# Degree of spin polarisation near the Fermi level and maximum atomic spin moment for a set of crystals that contain manganese

For 16 crystals that contain manganese, we calculated the degree of spin polarisation near the Fermi level and maximum atomic spin moment with PBEsol, using SIESTA, and collect the results in the following table. We did not relax the structures again. They had already been relaxed with PBE.

| crystal | degree of spin polarisation (%) | max. spin moment of an atom (μB) |
|---|---|---|
| MnFe3CoPd3 (Pmm2) | 67.18 | 3.61 |
| MnFeCoPd (Amm2) | 61.59 | 3.66 |
| Mn5Co3Pt2 (P4/mmm) | 54.64 | 3.88 |
| MnNiP (P-62m) | 53.98 | 2.38 |
| Mn2AlBi (Pmn2_1) | 49.67 | 3.13 |
| Mn2TeS (R3m) | 49.42 | 4.68 |
| MnFeNi2 (P4/mmm) | 43.00 | 3.34 |
| MnFe5Co (Cm) | 40.97 | 2.39 |
| MnCu5 (P2/m) | 36.61 | 3.54 |
| Mn2AlAs (P2_1) | 30.77 | 2.14 |
| MnFeNi2 (I-4m2) | 29.02 | 3.17 |
| Mn3Al (Fm-3m) | 28.62 | 0.89 |
| MnFe3Co2 (P4/mmm) | 22.39 | 2.81 |
| LaMn2Si2 (I4/mmm) | 15.99 | 2.00 |
| MnSi (zinc blende) | 15.26 | 2.75 |
| MnMoB2 (I4_1md) | 2.73 | 1.95 |

At the two ends of the range in maximum atomic spin moment are Mn2TeS, with 4.68 μB, and Mn3Al, with 0.89 μB. Looking down the table, one sees that the maximum atomic spin moment mostly follows the degree of spin polarisation near the Fermi level: crystals with a higher degree of spin polarisation near the Fermi level usually have a larger maximum atomic spin moment.

A comparison of MnNiP with MnCu5 runs against this tendency: MnNiP has a higher degree of spin polarisation near the Fermi level (53.98 % against 36.61 %), and yet its maximum atomic spin moment, 2.38 μB, is smaller than the 3.54 μB of MnCu5. Averaged over the 3 crystals that contain aluminium, the maximum atomic spin moment is 2.05 μB. For the others, the mean is 3.09 μB. Mn2AlBi and Mn2TeS have nearly the same degree of spin polarisation near the Fermi level (49.67 % and 49.42 %), but their maximum atomic spin moment differs clearly: 3.13 μB for Mn2AlBi and 4.68 μB for Mn2TeS.